## Table of maximum shift of a host atom and outward shift of the neighbours for point defects in crystals that contain carbon

This page collects 12 point defects in crystals that contain carbon together with their maximum shift of a host atom and outward shift of the neighbours, which we calculated with PBEsol using VASP 6.6.1.

```
crystal     crystal structure                                                                     defect  max. shift of a host atom (Å)  mean outward shift of neighbours (Å)
SiC                       R3m  Si-on-C antisite, +2% biaxial strain in the (111) plane, cell of 54 atoms                          0.270                                   0.3
NbSi2C3                 I-4m2                        C vacancy (next to 2 Nb and 2 Si), cell of 29 atoms                          0.236                                  -0.1
Cs2PtC2                 P-3m1                                                C vacancy, cell of 29 atoms                          0.216                                  -0.2
Hf2TiCN2                P-3m1                                               Ti vacancy, cell of 23 atoms                          0.100                                   0.1
ZrHf2C3                 P-3m1                                               Zr vacancy, cell of 23 atoms                          0.088                                   0.1
Zr4C3N                  Pm-3m                                                C vacancy, cell of 31 atoms                          0.086                                   0.1
Nb2CN                    Pmmn                                          C-on-N antisite, cell of 32 atoms                          0.071                                  -0.1
Hf4CN3                  Pm-3m                         Hf vacancy (next to 2 C and 4 N), cell of 31 atoms                          0.071                                   0.1
ZrHf4CN4                  R3m                                  N vacancy (site 3 of 4), cell of 29 atoms                          0.064                                   0.1
Ti2GeC               P6_3/mmc                                                C vacancy, cell of 31 atoms                          0.056                                   0.1
Hf4TaC5                  I4/m                                        Ta-on-Hf antisite, cell of 30 atoms                          0.039                                   0.0
Si4Ge2SnC3               P3m1                          Si-on-Ge antisite (site 2 of 2), cell of 30 atoms                          0.034                                   0.0
```

The maximum shift of a host atom ranges from 0.034 Å for the Si-on-Ge antisite in Si4Ge2SnC3 up to 0.270 Å for the Si-on-C antisite in SiC. Knowing the maximum shift of a host atom of a crystal here does not tell you much about its outward shift of the neighbours, since the two are not related in any obvious way. Taken as a group, the 3 crystals that contain silicon have a mean maximum shift of a host atom of 0.180 Å, the others one of 0.088 Å.